Table of band gaps, crystals of space group P3m1

Calculated values of band gaps follow for 8 crystals of space group P3m1. Method: HSE03. Program: VASP. Before these calculations, the structures were relaxed with PBE. The mean atomic mass is not a calculated result. It follows from the formula.

```
crystal    mean atomic mass (u)  band gap (eV)
LaAlO3                     42.8           3.20
ZnHgS2                     82.5           1.18
InAlSb2                    96.3           0.72
MgCdTe2                    98.0           1.87
ScGaInN3                   45.3           1.70
Ga2SbP                     73.0           0.00
Zn2TeSe                    84.3           1.23
Al2GaAsN2                  37.8           0.00
```

For crystals that contain gallium (3 of them), the average band gap is 0.57 eV. For the others it is 1.64 eV. No clear link between the band gap and the mean atomic mass appears in these results.